For 13 crystals of two elements we calculated the mean nearest-neighbour distance and density of states near the Fermi level with r2SCAN in GPAW, and the results are in the table below. The mean atomic mass column is taken from the formula rather than from the calculations.

```
crystal             mean nearest-neighbour distance (Å)  DOS within 0.2 eV of the Fermi level (states/eV per atom)  mean atomic mass (u)
TiGe2 (Fddd)                                       2.62                                                      0.332                    64
ZnSe (rock salt)                                   2.66                                                      0.261                    72
MgAg3 (Cu3Au type)                                 2.92                                                      0.277                    87
ZrC (rock salt)                                    2.35                                                      0.132                    52
Li3Ti (Cu3Au type)                                 2.95                                                      1.036                    17
WMo (R3)                                           2.60                                                      0.426                   140
ZrCd3 (Cu3Au type)                                 3.10                                                      0.762                   107
TaAl (R-3m)                                        2.88                                                      0.575                   104
TeSe3 (R-3c)                                       2.82                                                      0.483                    91
VPt (Pmma)                                         2.67                                                      0.978                   123
NbW (Cmmm)                                         2.79                                                      0.666                   138
AlCu (C2/m)                                        2.45                                                      0.192                    45
GaSb (P6/mmm)                                      2.88                                                      0.435                    96
```

Of all crystals in the table, Li3Ti has the highest density of states near the Fermi level (1.036 states/eV per atom) and ZrC the lowest density of states near the Fermi level (0.132 states/eV per atom). On the whole, the mean nearest-neighbour distance and the density of states near the Fermi level go up together: a larger mean nearest-neighbour distance tends to come with a higher density of states near the Fermi level. MgAg3 and VPt go the other way. Although the mean nearest-neighbour distance of MgAg3 (2.92 Å) is larger than that of VPt (2.67 Å), the density of states near the Fermi level of MgAg3 (0.277 states/eV per atom) is lower than that of VPt (0.978 states/eV per atom). The same happens with GaSb and NbW. Of the two, GaSb has the larger mean nearest-neighbour distance (2.88 Å vs. 2.79 Å), while its density of states near the Fermi level (0.435 states/eV per atom) is lower than that of NbW (0.666 states/eV per atom). ZnSe and VPt are a good example that a similar mean nearest-neighbour distance does not mean a similar density of states near the Fermi level: 2.66 Å and 2.67 Å, but 0.261 states/eV per atom and 0.978 states/eV per atom.